This data set lists the surface energy and mean nearest-neighbour distance of 10 films that contain molybdenum. All values were calculated with PBEsol in VASP 6.6.1.

| crystal | crystal structure | film | surface energy (J/m²) | mean nearest-neighbour distance (Å) |
|---|---|---|---|---|
| MoP(10-10) | NiAs type | 11.1 Å | 1.684 | 2.388 |
| ZrMoP(10-10) | P-62m | 17.9 Å | 2.475 | 2.554 |
| MoN(11-20) | WC type | 7.1 Å | 2.280 | 2.104 |
| ZrMoN2(11-20) | P-6m2 | 4.4 Å | 2.465 | 2.084 |
| TaWMo2Si8(010) | Cmm2 | 7.9 Å | 2.481 | 2.519 |
| ZrAlMoN3(110) | I4mm | 6.5 Å | 1.432 | 2.026 |
| W2Mo3(110) | C2/m | 12.6 Å | 3.677 | 2.621 |
| TiRuMo2N2(100) | Imm2 | 6.3 Å | 2.017 | 2.047 |
| MoSiGe(110) | I4mm | 4.6 Å | 2.099 | 2.514 |
| MoAs(11-20) | P6_3/mmc | 6.6 Å | 1.838 | 2.468 |

W2Mo3(110) has the largest mean nearest-neighbour distance of all entries, at 2.621 Å. At the other end is ZrAlMoN3(110), with 2.026 Å. In most cases, the entries with a larger mean nearest-neighbour distance are also those with a higher surface energy. One counter-example is MoAs(11-20), whose mean nearest-neighbour distance of 2.468 Å is larger than the 2.084 Å of ZrMoN2(11-20). Even so, its surface energy is lower, at 1.838 J/m² compared with 2.465 J/m². MoP(10-10) is a further exception: its mean nearest-neighbour distance of 2.388 Å is larger than the 2.047 Å of TiRuMo2N2(100), yet its surface energy of 1.684 J/m² is lower than that of TiRuMo2N2(100) (2.017 J/m²).